### Formation energy, net spin moment per atom and volume per atom of crystals of three elements

The table below holds 14 crystals of three elements. Its columns give the formation energy, net spin moment per atom and volume per atom. The values come from calculations with PBE in VASP.

| crystal | formation energy (eV/atom) | net moment per atom (μB) | volume per atom (Å³) |
|---|---|---|---|
| Zn5Cd6Ni2 (I-43m) | -0.06 | 0.0 | 17.0 |
| SrMn2O3 (Cmmm) | -1.84 | 1.2 | 14.0 |
| CrAl4Ni15 (P4/mmm) | -0.36 | 0.1 | 11.2 |
| CrFeN2 (P3m1) | -0.20 | 0.4 | 10.1 |
| Mg2FeB6 (C2/m) | -0.10 | 0.2 | 8.9 |
| FeNiAs8 (C2/c) | -0.10 | 0.0 | 19.1 |
| Ta3V7Si6 (P-62m) | -0.58 | 0.0 | 14.1 |
| Zn3CuO4 (P3m1) | -1.16 | 0.1 | 12.3 |
| Co21Sn2B6 (Fm-3m) | -0.18 | 0.7 | 10.2 |
| CaNi4B (P6/mmm) | -0.31 | 0.0 | 12.5 |
| V2B2C (Cmcm) | -0.29 | 0.0 | 8.2 |
| YCrB2 (P6_3/mmc) | -0.24 | 0.0 | 13.2 |
| BaMn2As4 (Fddd) | -0.36 | 0.4 | 22.2 |
| ZnFe6Ge (P2/m) | 0.05 | 1.7 | 12.3 |

The volume per atom is largest for BaMn2As4 (22.2 Å³). It is smallest for V2B2C (8.2 Å³). In this table, knowing the net spin moment per atom of a crystal tells us little about its volume per atom.